**Table of outward shift of the neighbours and maximum shift of a host atom for point defects in crystals that contain germanium**

The table lists the outward shift of the neighbours and maximum shift of a host atom of 15 point defects in crystals that contain germanium, calculated with Tersoff in LAMMPS 22 Jul 2025.

```
crystal,crystal structure,defect,mean outward shift of neighbours (Å),max. shift of a host atom (Å)
Si5Ge3,Cm,"Ge vacancy (site 1 of 3), cell of 31 atoms",-0.667,2.62
SiGe3,C2/m,"Ge vacancy (site 3 of 6), cell of 31 atoms",-0.632,2.50
Si13Ge,R3m,"Si vacancy (site 2 of 13), cell of 41 atoms",-0.073,0.58
Si2Ge,C2/m,"Si-on-Ge antisite, cell of 36 atoms",-0.034,0.04
Si3Ge5,P3m1,"Ge-on-Si antisite (site 2 of 3), cell of 32 atoms",0.031,0.04
SiGe2,P3m1,"Ge-on-Si antisite (site 4 of 4), cell of 48 atoms",0.032,0.04
SiGe,C2/c,"Ge-on-Si antisite, cell of 32 atoms",0.043,0.05
SiGe7,R3m,"Ge vacancy (site 4 of 7), cell of 31 atoms",0.086,0.11
Si7Ge9,Pm,"Ge vacancy (site 8 of 9), cell of 31 atoms",0.087,0.14
Si3Ge,P3m1,"Si vacancy (next to 3 Ge and 1 Si), −1.5% biaxial strain in the (0001) plane, cell of 35 atoms",0.120,0.24
Si7Ge5,Cm,"Ge vacancy (site 2 of 5), cell of 23 atoms",0.123,0.15
Si3Ge11,Cm,"Ge vacancy (site 1 of 11), cell of 41 atoms",0.158,0.20
Si13Ge3,Cm,"Ge vacancy (site 3 of 3), cell of 31 atoms",0.169,0.23
Si7Ge,R3m,"Si vacancy (site 5 of 7), cell of 31 atoms",0.171,0.82
Si5Ge,Cmc2_1,"Si vacancy (site 2 of 5), cell of 35 atoms",0.332,0.39
```

The outward shift of the neighbours is largest for the Si vacancy in Si5Ge (0.332 Å) and smallest for the Ge vacancy in Si5Ge3 (−0.667 Å). The table shows no clear relation between outward shift of the neighbours and maximum shift of a host atom.